### Table of density, lattice parameter c, volume per atom and band gap for crystals of space group P2_1 that contain oxygen

Each row gives one of 15 crystals of space group P2_1 that contain oxygen, with the density, lattice parameter c, volume per atom and band gap calculated with PBEsol in the unnamed plane-wave code.

```
crystal       density (g/cm³)  c (Å)  volume per atom (Å³)  band gap (eV)
HfSiO4                  3.604  7.922                  20.8          4.779
TiSiO4                  1.886  5.589                  20.5          4.128
HfSi2GeO8               3.340  7.559                  18.0          4.706
WMoO6                   5.653  7.602                  13.8          1.315
Mg2AlInP2O10            3.222  7.201                  13.3          3.822
LaNbO4                  6.327  5.518                  12.9          3.309
SiGeN2O                 3.729  5.387                  12.9          3.770
LaTaO4                  8.529  5.465                  12.5          2.535
YTaO4                   7.889  5.337                  11.7          3.118
ScTaO4                  7.455  5.196                  10.8          3.175
ScNbO4                  5.191  5.194                  10.8          2.715
HfVO4                   8.007  5.039                  10.1          0.000
TiNbO4                  5.606  5.130                  10.1          0.000
SiCO4                   2.921  6.199                   9.9          6.266
NbAlO4                  5.208  5.119                   9.8          2.575
```

With one element replaced by the next in its group, the band gap drops each time: ScTaO4 3.175 eV, YTaO4 3.118 eV, LaTaO4 2.535 eV. Where the density is higher, the band gap is usually smaller. Compared with TiNbO4, YTaO4 has the higher density (7.889 g/cm³ against 5.606 g/cm³) and still the larger band gap (3.118 eV against 0.000 eV). The density hardly separates YTaO4 from HfVO4 (7.889 g/cm³ against 8.007 g/cm³), while the band gap does (3.118 eV against 0.000 eV). Some of these crystals exist only on paper, and calculations of this kind do not show which of them can be made.